Films with (001) faces that contain silicon, calculated density of states near the Fermi level and work function

In the table below, 10 films with (001) faces that contain silicon are listed together with their density of states near the Fermi level and work function, which were calculated with WC using GPAW 26.7.0. Prior to these calculations, all structures were relaxed with PBEsol.

| crystal | crystal structure | film | DOS within 0.2 eV of the Fermi level (states/eV per atom) | work function (eV) |
|---|---|---|---|---|
| HfTaNbSi6(001) | – | 13 Å, Hf at the surface | 0.6 | 3.539 |
| TiSiGe(001) | C2/c | 6.5 Å | 1.0 | 4.021 |
| Hf3Pd3Si2Pb(001) | – | 11 Å, Pb at the surface | 0.5 | 4.055 |
| Si2Sn9(001) | – | 9 Å, Si at the surface | 0.5 | 4.120 |
| Ta2NbSi6(001) | C222 | 6.6 Å | 0.8 | 4.242 |
| W2MoSi6(001) | Fmmm | 20.4 Å | 0.3 | 4.353 |
| MnSi(001) | P2_13 | 4.5 Å | 0.6 | 4.450 |
| TaNbMoSi6(001) | – | 13 Å, Mo at the surface | 0.5 | 4.458 |
| TaNbWSi6(001) | – | 13 Å, W at the surface | 0.5 | 4.568 |
| Fe2Si(001) | I4/mmm | 4.4 Å | 1.1 | 4.618 |

The smallest work function is obtained for HfTaNbSi6(001), with 3.539 eV, and the largest for Fe2Si(001), with 4.618 eV. In this set of crystals, the work function shows no clear dependence on the density of states near the Fermi level.